Using PBE0@PBE as implemented in GPAW 26.7.0, we computed the ionisation energy and electron affinity of 14 single layers, and the table shows them side by side. Before these calculations, the crystal structures were relaxed with r2SCAN+D3(BJ).

```json
[
  {"crystal": "AlHO2", "ionisation energy (eV)": 7.3, "electron affinity (eV)": 0.721},
  {"crystal": "AlCl3", "ionisation energy (eV)": 9.3, "electron affinity (eV)": 1.419},
  {"crystal": "SiH", "ionisation energy (eV)": 5.9, "electron affinity (eV)": 2.254},
  {"crystal": "AuBr", "ionisation energy (eV)": 6.2, "electron affinity (eV)": 2.578},
  {"crystal": "GaTe", "ionisation energy (eV)": 5.7, "electron affinity (eV)": 2.884},
  {"crystal": "GaSe", "ionisation energy (eV)": 6.6, "electron affinity (eV)": 3.036},
  {"crystal": "GaS", "ionisation energy (eV)": 7.1, "electron affinity (eV)": 3.132},
  {"crystal": "CdI2", "ionisation energy (eV)": 7.3, "electron affinity (eV)": 3.217},
  {"crystal": "SbBr3", "ionisation energy (eV)": 7.8, "electron affinity (eV)": 3.248},
  {"crystal": "GeP", "ionisation energy (eV)": 6.4, "electron affinity (eV)": 3.296},
  {"crystal": "W3MoS8", "ionisation energy (eV)": 6.4, "electron affinity (eV)": 3.324},
  {"crystal": "BiBr3", "ionisation energy (eV)": 8.1, "electron affinity (eV)": 3.615},
  {"crystal": "La2GeBr2", "ionisation energy (eV)": 5.2, "electron affinity (eV)": 3.764},
  {"crystal": "Hf2SeS3", "ionisation energy (eV)": 6.9, "electron affinity (eV)": 4.405}
]
```

Set against each other, the ionisation energies and electron affinities of these crystals scatter without a clear pattern. Splitting the table helps: the 3 entries that contain sulfur average 3.620 eV in electron affinity, the remaining ones 2.730 eV. No other crystal in the table reaches the electron affinity of Hf2SeS3, 4.405 eV, and none falls below that of AlHO2, 0.721 eV.